**Sulfur-doped crystals: distance to the site's neighbours and change in volume per atom**

For 15 sulfur-doped crystals, the distance to the site's neighbours and change in volume per atom were calculated with MACE-MPA-0+D3(BJ) using MACE 0.3.16. The results are given in the table.

| crystal | crystal structure | defect | mean distance to neighbours (Å) | change in volume (%) |
|---|---|---|---|---|
| Si3Ge3N8 | C2 | S-doped, cell of 28 atoms | 2.173 | 4.9 |
| GeO2 | I4_1/amd | S-doped, cell of 30 atoms | 2.241 | 4.5 |
| AlInO3 | R32 | S-doped, cell of 40 atoms | 2.273 | 3.0 |
| Mg2ZnO3 | P-3m1 | S-doped, cell of 54 atoms | 2.293 | 2.8 |
| Al2PN | R3m | S-doped, cell of 28 atoms | 2.413 | 5.0 |
| Ta3NbO10 | Cm | S-doped, cell of 28 atoms | 2.415 | 2.7 |
| GaAlAs2 | R3m | S-doped, cell of 28 atoms | 2.454 | -1.4 |
| Zn3CdTeSe3 | Pmm2 | S-doped, cell of 32 atoms | 2.463 | -0.9 |
| ZrCl4 | P2/c | S-doped, cell of 30 atoms | 2.463 | -0.2 |
| MgSe | zinc blende | S-doped, cell of 54 atoms | 2.474 | -0.5 |
| SrMg2N2 | P-3m1 | S-doped, cell of 30 atoms | 2.492 | 3.4 |
| GaInTeSe | P-6m2 | S-doped, cell of 32 atoms | 2.528 | -1.2 |
| HfSnSe4 | P-3m1 | S-doped, cell of 24 atoms | 2.543 | -1.0 |
| GaIn3Se4 | P3m1 | S-doped, cell of 32 atoms | 2.545 | -0.7 |
| Te6Br2O11 | Cmcm | S-doped, cell of 38 atoms | 3.501 | -0.9 |

The largest distance to the site's neighbours in the table is found for S-doped Te6Br2O11, with 3.501 Å. The smallest distance to the site's neighbours is that of S-doped Si3Ge3N8, with 2.173 Å. With some exceptions, the crystals with a larger change in volume per atom are those with a smaller distance to the site's neighbours. Compared with S-doped GaAlAs2, S-doped GaIn3Se4 has a larger change in volume per atom (-0.7 % against -1.4 %) and nevertheless a larger distance to the site's neighbours (2.545 Å against 2.454 Å). The same deviation occurs for S-doped SrMg2N2 relative to S-doped Ta3NbO10. The larger change in volume per atom belongs to S-doped SrMg2N2 (3.4 % vs. 2.7 %), but its distance to the site's neighbours is larger (2.492 Å vs. 2.415 Å).